### Crystals of space group P4/mmm: c-axis phonon-limited resistivity at 300 K, bulk modulus and product of resistivity and mean free path

The table below contains 18 crystals of space group P4/mmm. For each of them it gives the c-axis phonon-limited resistivity at 300 K, bulk modulus and product of resistivity and mean free path, which were calculated with PBEsol using the unnamed plane-wave code.

```
crystal	c-axis phonon-limited resistivity at 300 K (μΩ cm)	bulk modulus (GPa)	resistivity × mean free path (×10⁻¹⁶ Ω m²)
TaAl2Ru3	9.3	237	13.63
AlRh2Mo	7.2	252	13.28
MgNbPt2	7.8	177	12.59
Y2Sc2O	40.6	74	12.50
Ti2AlW	35.6	154	12.09
Al3NiCu2	8.6	145	11.75
TaCo2Rh	10.3	278	9.76
InAu2Pd	16.4	156	9.51
AuPd	2.9	190	9.14
NiCu2Ag	3.0	166	8.98
Co2RuMo	9.5	302	8.69
InNiCu2	9.4	149	7.88
TiIr2W	22.7	296	7.27
NiW	20.8	285	6.46
TiTa2Mo3	12.6	223	5.57
Ta3W	11.0	234	5.13
CuRu3	30.6	280	5.06
IrRu	6.0	370	3.93
```

- The product of resistivity and mean free path does not follow the c-axis phonon-limited resistivity at 300 K in any clear way here.
- Averaged over the 3 crystals that contain titanium, the c-axis phonon-limited resistivity at 300 K is 23.6 μΩ cm. For the remaining crystals the mean is 12.9 μΩ cm.
- TaAl2Ru3 and InNiCu2 are a useful pair to compare. Their c-axis phonon-limited resistivity at 300 K is nearly equal, 9.3 μΩ cm and 9.4 μΩ cm, while the product of resistivity and mean free path differs clearly, 13.63 ×10⁻¹⁶ Ω m² and 7.88 ×10⁻¹⁶ Ω m².